Calculated values (r2SCAN, VASP 6.6.1) of the gap between filled and empty levels and maximum atomic spin moment are tabulated for 6 point defects in crystals that contain germanium.

```
crystal     crystal structure                               defect  gap between filled and empty levels (eV)  max. spin moment of an atom (μB)
GeO2                   rutile                              6.25% P                                      0.84                             0.436
ZnGeN2                 Pna2_1           Cu-doped, cell of 32 atoms                                      0.28                             0.554
Cd2SiGeO6                  R3  Cd-on-Ge antisite, cell of 40 atoms                                      0.69                             0.218
Zn2SiGeAs4                I-4           Fe-doped, cell of 32 atoms                                      0.00                             3.380
GeS2                     Fdd2           In-doped, cell of 36 atoms                                      0.00                             0.094
Si5GeN8                   I-4                               10% In                                      0.00                             0.091
```

Sorting by the gap between filled and empty levels gives no clear ordering of the maximum atomic spin moment.